The table lists the effective hole mass and minimum direct gap of 7 crystals that contain tellurium, calculated with LDA in VASP 6.6.1. The structures used here come from an earlier relaxation with r2SCAN+rVV10.

| crystal | structure | hole mass (mₑ) | minimum direct gap (eV) |
|---|---|---|---|
| WMoTe4 | Cm | 1.520 | 1.0 |
| WMoTeSe3 | Cm | 1.084 | 1.1 |
| WMoTeS3 | P2_1/m | 1.050 | 1.2 |
| Mo4Te5S3 | Cm | 2.064 | 0.8 |
| Ge2TeSe | Pmc2_1 | 0.423 | 0.7 |
| Y2Ge2Te5 | P-3m1 | 0.394 | 0.9 |
| WMo3Te8 | Pmm2 | 1.500 | 0.9 |

No clear connection between the effective hole mass and the minimum direct gap can be read from this table.